# Calculated ionisation energy and electron affinity of sheets that contain selenium

The table below lists the ionisation energy and electron affinity of 14 sheets that contain selenium, calculated with HSE06 in VASP. The geometries used here were obtained from an earlier relaxation with PBE+D3(BJ).

```
crystal                              form  ionisation energy (eV)  electron affinity (eV)
Sb2TeSe2                     single layer                   5.749                   4.517
LiHf2CuSe5                       2 layers                   5.169                   4.083
Sb4Te3Se3                        2 layers                   5.054                   4.527
PtSe2                parallel, Se over Pt                   5.661                   4.415
InSe              turned 180°, Se over In                   6.091                   4.269
BiSbTeSe2                        2 layers                   5.726                   4.649
Bi2Se2S                          2 layers                   5.930                   4.978
SnSe2                            2 layers                   6.458                   5.160
TiSe2             turned 180°, Se over Se                   6.494                   5.318
ZrHfSe4                          2 layers                   5.945                   4.982
HfSnSe2S2                    single layer                   6.273                   6.185
GaSe        turned 180°, Se over a hollow                   5.884                   3.568
ZrSeS                            4 layers                   6.197                   5.018
Bi2Te2Se                         2 layers                   5.323                   4.520
```

The largest electron affinity in the table belongs to HfSnSe2S2, at 6.185 eV, and the smallest to GaSe, at 3.568 eV. As a rule, though not in every case, the ionisation energy is higher where the electron affinity is larger. The tendency does not hold for Sb4Te3Se3 and GaSe. The electron affinity is 4.527 eV for Sb4Te3Se3 and 3.568 eV for GaSe, while the ionisation energy is 5.054 eV and 5.884 eV respectively, so the ionisation energy of Sb4Te3Se3 is lower.